The table lists the longitudinal speed of sound, shear modulus, Grüneisen parameter and volume per atom of 7 crystals that contain tungsten, calculated with PET-OMAD-S in UPET.

```
crystal,longitudinal speed of sound (km/s),shear modulus (GPa),Grüneisen parameter at 300 K,volume per atom (Å³)
TaNbW2 (F-43m),4.4,67.29,1.7,16.51
WAs2 (C2/m),4.8,80.61,1.4,16.74
PtW (Pmma),4.9,147.14,2.2,15.05
W3Mo (Fm-3m),5.0,112.80,1.8,15.61
WSn3O8 (Immm),5.7,74.69,2.0,12.30
V2RuW (Heusler),5.9,118.53,1.6,13.62
RuWN (P4/nmm),5.9,132.79,1.7,11.38
```

The volume per atom is mostly smaller where the longitudinal speed of sound is higher, though not in every case. WAs2 and TaNbW2 run against this tendency: WAs2 has the higher longitudinal speed of sound (4.8 km/s against 4.4 km/s), yet its volume per atom is larger (16.74 Å³ against 16.51 Å³).